## Distance to the site's neighbours, change in volume per atom and maximum gap near the Fermi level of phosphorus-doped crystals

Using Quantum ESPRESSO 7.5 with PBE, we computed the distance to the site's neighbours, change in volume per atom and maximum gap near the Fermi level of 8 phosphorus-doped crystals. The table gives the values.

\begin{tabular}{lrrrrr}
\hline
crystal & crystal structure & defect & mean distance to neighbours (Å) & change in volume (\%) & max. gap near the Fermi level (eV) \\
\hline
Y3C2I & P-3m1 & P-doped, cell of 24 atoms & 2.710 & 2.682 & 0.21 \\
Si5Ge & Imm2 & P-doped, cell of 30 atoms & 2.384 & -0.787 & 0.59 \\
Al5SbAs4 & R3m & P-doped, cell of 30 atoms & 2.430 & -0.832 & 0.67 \\
Al2CS & R3m & P-doped, cell of 28 atoms & 2.336 & 0.198 & 1.12 \\
GaN & zinc blende & P-doped, cell of 32 atoms & 2.236 & 3.977 & 1.17 \\
Zn2SeS & R3m & P-doped, cell of 28 atoms & 2.317 & -1.157 & 1.31 \\
Li2CN2 & I4/mmm & P-doped, cell of 45 atoms & 1.646 & 4.568 & 3.19 \\
LiAsF6 & R-3 & P-doped, cell of 32 atoms & 1.635 & -1.808 & 5.01 \\
\hline
\end{tabular}

At the top of the range for distance to the site's neighbours was P-doped Y3C2I with 2.710 Å. At the bottom was P-doped LiAsF6 with 1.635 Å. As a tendency, a larger distance to the site's neighbours went with a smaller maximum gap near the Fermi level in this table. An exception to this was found in P-doped Al5SbAs4 compared with P-doped Si5Ge: 2.430 Å against 2.384 Å for the distance to the site's neighbours, which is larger for P-doped Al5SbAs4, but 0.67 eV against 0.59 eV for the maximum gap near the Fermi level, which is larger for P-doped Al5SbAs4.